For 6 phosphorus-doped crystals that contain arsenic, substitution energy and distance to the site's neighbours were computed using PET-OMat-S+D3(BJ) in UPET 0.3.1, and the results are collected below.

```
crystal      crystal structure                     defect  substitution energy (eV)  mean distance to neighbours (Å)
Al2Ga2SbAs3                 C2  P-doped, cell of 32 atoms                     -0.25                           2.3816
Al3SbAs2                  P3m1  P-doped, cell of 24 atoms                     -0.20                           2.4156
Al2In3As5                   Cm  P-doped, cell of 30 atoms                     -0.13                           2.5087
Al2In2Sb3As                 Pm  P-doped, cell of 32 atoms                     -0.05                           2.5161
SbAs3Te6                P2_1/m  P-doped, cell of 40 atoms                      0.38                           2.7874
As2Te3                    R-3m  P-doped, cell of 35 atoms                      0.42                           2.8171
```

Sorted by distance to the site's neighbours, the crystals stand in exactly the same order as sorted by substitution energy. The substitution energy ranges from -0.25 eV for P-doped Al2Ga2SbAs3 to 0.42 eV for P-doped As2Te3.

All defects here are neutral, and energies refer to atoms exchanged with the pure elements.